This table collects 8 crystals of space group P2 together with their band gap and lattice parameter c. The values come from calculations with rev-vdW-DF2, run in VASP.

```
crystal,band gap (eV),c (Å)
ZrHf2TiSe8,0.00,6.395
ZrTi2SnS8,0.00,6.116
ZrMo2SnS8,0.00,5.868
ZrTa2SnS8,0.00,6.250
Hg4TeSO8,1.01,8.623
ZrPt2SnS8,1.21,6.162
WSiGeO6,2.79,5.811
ZrHfCl8,3.51,6.276
```

In this table, the band gap and the lattice parameter c are not related in any clear way. The 5 crystals that contain sulfur have a mean band gap of 0.44 eV. For the others, the mean is 2.10 eV.